**Point defects in crystals that contain yttrium: gap between filled and empty levels, defect formation energy and outward shift of the neighbours**

For 12 point defects in crystals that contain yttrium, gap between filled and empty levels, defect formation energy and outward shift of the neighbours were calculated with PBEsol using VASP. The results are given below.

```
crystal    crystal structure                                                                defect  gap between filled and empty levels (eV)  defect formation energy (eV)  mean outward shift of neighbours (Å)
Y2TaNbO8                  C2                      Nb-on-Y antisite (site 1 of 2), cell of 24 atoms                                     0.000                          5.43                                −0.099
Y2AlN3                    R3                            Al vacancy (site 2 of 2), cell of 23 atoms                                     0.000                          7.61                                 0.485
LaYO3                   P3m1  La vacancy, +2% biaxial strain in the (0001) plane, cell of 29 atoms                                     0.000                         12.62                                 0.314
YScNb2O8                  P2                      Y-on-Nb antisite (6-fold site), cell of 24 atoms                                     0.000                          3.13                                 0.253
YSc4GaN6                P2/m                             N vacancy (site 1 of 4), cell of 23 atoms                                     0.000                          2.56                                 0.068
YSc3AlN5                  Cm                      Y-on-Sc antisite (site 1 of 3), cell of 30 atoms                                     0.107                          0.98                                 0.069
YScAl2N4                P2/m                                    Al-on-Y antisite, cell of 32 atoms                                     0.905                          0.75                                −0.150
La2LuY3O9               P3m1                             O vacancy (site 6 of 9), cell of 44 atoms                                     0.915                          6.44                                 0.026
YScInN3                 P3m1                                    Sc-on-Y antisite, cell of 24 atoms                                     1.063                         −0.24                                −0.063
LaYAl2O6                 R32                             O vacancy (6-fold site), cell of 39 atoms                                     1.634                          6.34                                −0.007
YScSi2O7                  C2                             O vacancy (site 1 of 4), cell of 32 atoms                                     2.806                          6.03                                −0.114
YAlO3                   Imma                                    Al-on-Y antisite, cell of 40 atoms                                     4.290                          3.61                                −0.275
```

Gap between filled and empty levels and outward shift of the neighbours tend to move in opposite directions here. Crystals with a larger gap between filled and empty levels mostly show a smaller outward shift of the neighbours. Compared with the Nb-on-Y antisite in Y2TaNbO8, the Y-on-Sc antisite in YSc3AlN5 has a larger gap between filled and empty levels (0.107 eV against 0.000 eV) but a larger outward shift of the neighbours (0.069 Å against −0.099 Å), contrary to the tendency. The comparison of the O vacancy in LaYAl2O6 with the Al-on-Y antisite in YScAl2N4 runs against the tendency too: gap between filled and empty levels is 1.634 eV for the O vacancy in LaYAl2O6 and 0.905 eV for the Al-on-Y antisite in YScAl2N4, so the O vacancy in LaYAl2O6 has the larger gap between filled and empty levels, but outward shift of the neighbours is −0.007 Å for the O vacancy in LaYAl2O6 and −0.150 Å for the Al-on-Y antisite in YScAl2N4, which makes it larger for the O vacancy in LaYAl2O6. Of all entries, the Al vacancy in Y2AlN3 shows the largest outward shift of the neighbours (0.485 Å) and the Al-on-Y antisite in YAlO3 the smallest (−0.275 Å). Conditions: neutral defects, energies relative to the pure elements as the source and sink of atoms.